**Crystals that contain oxygen compared by density and mean nearest-neighbour distance**

Using PET-OMat-S in UPET 0.3.1, we computed the density and mean nearest-neighbour distance of 7 crystals that contain oxygen. The table summarizes what came out. The mean atomic mass follows from the formula, so it does not depend on the method used.

```
crystal	density (g/cm³)	mean nearest-neighbour distance (Å)	mean atomic mass (u)
MgZrO3 (cubic perovskite)	3.92	2.22	32.7
MgCu2O3 (P3m1)	4.67	1.96	33.2
Zr2HfTiO8 (P2/m)	6.00	2.05	44.7
La2FeCoO6 (P-1)	6.88	2.04	48.9
LiAuO (I4/mmm)	8.81	2.02	73.3
Hf3TiO8 (P-4m2)	8.96	2.02	59.3
Hf3NbO8 (Pm-3m)	9.66	2.19	63.0
```

Knowing the mean atomic mass of a crystal in this set does not tell you much about its mean nearest-neighbour distance. The largest mean nearest-neighbour distance in the table belongs to MgZrO3, and the smallest mean nearest-neighbour distance belongs to MgCu2O3.